# Computed elastic constant C12, density of states at the Fermi level and elastic constant C11 for a set of crystals with the rock-salt structure

The table below lists the elastic constant C12, density of states at the Fermi level and elastic constant C11 of 10 crystals with the rock-salt structure, calculated with PBEsol in the unnamed plane-wave code.

```
crystal  C12 (GPa)  DOS at the Fermi level (states/eV per atom)  C11 (GPa)
NbC            124                                         0.36      716.8
TiC            126                                         0.15      554.4
ScN            107                                         0.03      429.4
VSi             55                                         0.99      340.0
ScP             36                                         0.13      241.5
ScAs            32                                         0.13      214.9
FeTe             8                                         2.27      196.9
ScSb            23                                         0.18      170.4
MnTe            13                                         0.74      135.0
ZnTe            42                                         0.53      110.7
```

In terms of elastic constant C12, the extremes are TiC (126 GPa) and FeTe (8 GPa). As a rule, though not in every case, the elastic constant C12 is higher where the elastic constant C11 is higher. For FeTe and ZnTe the pattern is reversed: FeTe has the higher elastic constant C11 (196.9 GPa vs 110.7 GPa) but the lower elastic constant C12 (8 GPa vs 42 GPa). The elastic constant C12 decreases at each step along ScN 107 GPa, ScP 36 GPa, ScAs 32 GPa, ScSb 23 GPa, in which a single element is replaced by the next one down its group. The 3 crystals that contain tellurium have a mean elastic constant C12 of 21 GPa, compared with 72 GPa for the rest.